**Properties of films with (101) faces: surface energy and mean nearest-neighbour distance**

The table below gives the surface energy and mean nearest-neighbour distance of 7 films with (101) faces, all calculated with PET-OMAD-S in UPET.

```
crystal	crystal structure	film	surface energy (J/m²)	mean nearest-neighbour distance (Å)
RhPb2(101)	I4/mcm	4.4 Å	0.72	2.743
Mg2Pt(101)	I4/mcm	10.5 Å	1.14	2.639
BaRh2As2(101)	I4/mmm	7.7 Å	0.90	2.561
CaFe2As2(101)	I4/mmm	3.7 Å	1.37	2.379
Re2B(101)	I4/mcm	7.0 Å	3.37	2.255
InTe(101)	I4/mcm	10.8 Å	0.41	2.896
Hf2Ge(101)	I4/mcm	8.2 Å	2.02	2.741
```

No crystal in the table exceeds the surface energy of Re2B(101), which is 3.37 J/m², and none falls below that of InTe(101), which is 0.41 J/m². A larger mean nearest-neighbour distance generally goes with a lower surface energy in this table, with some exceptions. Compared with BaRh2As2(101), Hf2Ge(101) has the larger mean nearest-neighbour distance (2.741 Å against 2.561 Å) and yet the higher surface energy (2.02 J/m² against 0.90 J/m²). RhPb2(101) and Hf2Ge(101) have almost the same mean nearest-neighbour distance (2.743 Å and 2.741 Å), but their surface energies differ clearly: 0.72 J/m² against 2.02 J/m².